The following density and volume per atom of 11 crystals of space group Pm-3n come from calculations I ran in UPET 0.3.1 with PET-MAD-S 1.6.

| crystal | density (g/cm³) | volume per atom (Å³) |
|---|---|---|
| W | 18.88 | 16.2 |
| Ta | 16.33 | 18.4 |
| Ta3Sn | 14.90 | 18.4 |
| RhMo3 | 10.67 | 15.2 |
| Nb3Bi | 10.57 | 19.1 |
| V3Pt | 10.51 | 13.7 |
| Mo | 10.06 | 15.8 |
| GaMo3 | 9.82 | 15.1 |
| V | 6.24 | 13.6 |
| V3Si | 5.86 | 12.8 |
| MgO | 2.31 | 14.5 |

I find the largest value of volume per atom for Nb3Bi, 19.1 Å³, and the smallest for V3Si, 12.8 Å³. As a rule, a larger volume per atom goes with a higher density in this table, with some exceptions. Nb3Bi and W go against this: Nb3Bi has the larger volume per atom of the two (19.1 Å³ against 16.2 Å³), yet its density is lower (10.57 g/cm³ against 18.88 g/cm³). GaMo3 and V3Pt likewise go against the tendency. Although GaMo3 has the larger volume per atom of the two, at 15.1 Å³ versus 13.7 Å³ for V3Pt, its density of 9.82 g/cm³ is lower than that of V3Pt, which is 10.51 g/cm³. I compute density as the mean atomic mass over the volume per atom. For a mass in u and a volume in Å³, the factor 1.6605 converts the result to g/cm³. I find a mean volume per atom of 13.4 Å³ for the 3 crystals that contain vanadium and of 16.6 Å³ for the remainder.